This table collects calculated gap between filled and empty levels and outward shift of the neighbours for 8 point defects in crystals that contain thallium. The calculations were carried out in GPAW with PBEsol.

| crystal | crystal structure | defect | gap between filled and empty levels (eV) | mean outward shift of neighbours (Å) |
|---|---|---|---|---|
| CsTlICl | P4mm | Cs-on-Tl antisite, cell of 32 atoms | 2.6 | 0.31 |
| LaTlSe2 | R-3m | Se-on-Tl antisite, cell of 28 atoms | 0.3 | 0.01 |
| Ga2Tl2Te3Se | Fmm2 | Se vacancy, cell of 31 atoms | 0.2 | −0.20 |
| TlMo3Te3 | P6_3/m | Te-on-Mo antisite, cell of 28 atoms | 0.1 | 0.15 |
| TlBiSe2 | R-3m | Tl vacancy, +1.2% biaxial strain in the (0001) plane, cell of 27 atoms | 0.0 | 0.02 |
| ZnTl2GeSe4 | I-42m | Ge vacancy, cell of 31 atoms | 0.0 | 0.35 |
| InTlS2 | R-3m | In vacancy, cell of 27 atoms | 0.0 | 0.19 |
| Al3Tl3SbAs2P3 | P31m | Tl vacancy (next to 3 P and 1 Sb), cell of 35 atoms | 0.0 | −0.30 |

I could not find a clear connection between the gap between filled and empty levels and the outward shift of the neighbours in these results.